The 12 point defects in crystals that contain hafnium in the table below were treated with r2SCAN in GPAW, and their calculated change in volume per atom, density of states near the Fermi level and distance to the site's neighbours are listed.

| crystal | crystal structure | defect | change in volume (%) | DOS within 0.4 eV of the Fermi level (states/eV per atom) | mean distance to neighbours (Å) |
|---|---|---|---|---|---|
| HfReSi | P-62m | 16.7% Ga | 0.826 | 0.361 | 2.71 |
| ZrHfMo4 | F-43m | 25% Cr | -4.440 | 0.609 | 2.62 |
| Hf2NbVC4 | Pmmm | 25% N | -1.374 | 0.465 | 2.23 |
| ZrHf2Al | Pmm2 | Ta-doped, cell of 32 atoms | -0.788 | 0.838 | 3.06 |
| Ba2HfRuO6 | P4/mmm | 16.7% F | 2.709 | 0.192 | 2.11 |
| HfTa3C4 | Pm-3m | P-doped, cell of 32 atoms | 2.899 | 0.300 | 2.43 |
| Hf2Ag | I4/mmm | 25% Sc | 0.362 | 0.610 | 3.09 |
| Hf2SiC | Imm2 | 25% Sn | 4.296 | 0.594 | 2.37 |
| Zr2Hf3N5 | Immm | 20% C | 1.698 | 0.282 | 2.28 |
| HfTaC2 | R-3m | Nb-doped, cell of 28 atoms | 0.086 | 0.263 | 2.26 |
| HfTaNb2C4 | Cmmm | 25% O | 0.238 | 0.267 | 2.36 |
| Hf2SiAs3 | P-4m2 | 25% Zr | 0.644 | 0.284 | 2.82 |

At 0.838 states/eV per atom, the density of states near the Fermi level of Ta-doped ZrHf2Al is the highest in the set. The lowest value, 0.192 states/eV per atom, belongs to Ba2HfRuO6 with 16.7% F. Crystals with a larger distance to the site's neighbours generally have a higher density of states near the Fermi level as well. This tendency is not without exceptions. Hf2SiAs3 with 25% Zr has a larger distance to the site's neighbours than Hf2SiC with 25% Sn (2.82 Å against 2.37 Å), yet its density of states near the Fermi level is lower (0.284 states/eV per atom against 0.594 states/eV per atom). The same holds for HfTaNb2C4 with 25% O relative to Hf2NbVC4 with 25% N. Although the distance to the site's neighbours of HfTaNb2C4 with 25% O (2.36 Å) is larger than that of Hf2NbVC4 with 25% N (2.23 Å), the density of states near the Fermi level of HfTaNb2C4 with 25% O (0.267 states/eV per atom) is lower than that of Hf2NbVC4 with 25% N (0.465 states/eV per atom). The distance to the site's neighbours of Hf2SiC with 25% Sn (2.37 Å) is close to that of HfTaNb2C4 with 25% O (2.36 Å), whereas their densities of states near the Fermi level differ appreciably (0.594 states/eV per atom and 0.267 states/eV per atom).